The density and mean nearest-neighbour distance given here for 12 crystals of space group Pm that contain sulfur were obtained by calculation, with PET-OMAD-S as the method and UPET 0.3.1 as the code. The mean atomic mass is not a calculated result. It follows directly from the chemical formula.

| crystal | mean atomic mass (u) | density (g/cm³) | mean nearest-neighbour distance (Å) |
|---|---|---|---|
| CdPbS2O6 | 48 | 5.92 | 1.7373 |
| CrAg6GeS8 | 64 | 5.06 | 2.2766 |
| TaVS5 | 56 | 4.48 | 2.2865 |
| Zn3HgS4 | 66 | 5.29 | 2.3417 |
| TaNbW2S8 | 75 | 6.99 | 2.3873 |
| Mg2ZnCdS4 | 44 | 3.32 | 2.3922 |
| Zn6Te3Se2S | 80 | 5.46 | 2.4495 |
| Zn2Hg4Te3S3 | 118 | 7.15 | 2.5215 |
| Zn2Hg4Te3SeS2 | 122 | 7.21 | 2.5386 |
| Mg3CdHgSe4S | 73 | 4.63 | 2.5485 |
| La3Lu4ScS12 | 77 | 5.61 | 2.6433 |
| Pb2TeS | 144 | 7.69 | 2.8893 |

- As a broad tendency, the crystals with a higher mean atomic mass are also the ones with a higher density, though not in every case.
- One exception is Mg3CdHgSe4S compared with CdPbS2O6. Although the mean atomic mass of Mg3CdHgSe4S is higher, at 73 u against 48 u, its density of 4.63 g/cm³ is lower than the 5.92 g/cm³ of CdPbS2O6.
- The atoms of Mg3CdHgSe4S are heavier than those of CdPbS2O6, yet Mg3CdHgSe4S is less dense. The reason lies in the volume, since each atom occupies 26.31 Å³ in Mg3CdHgSe4S and only 13.45 Å³ in CdPbS2O6, and density follows from mass divided by volume per atom.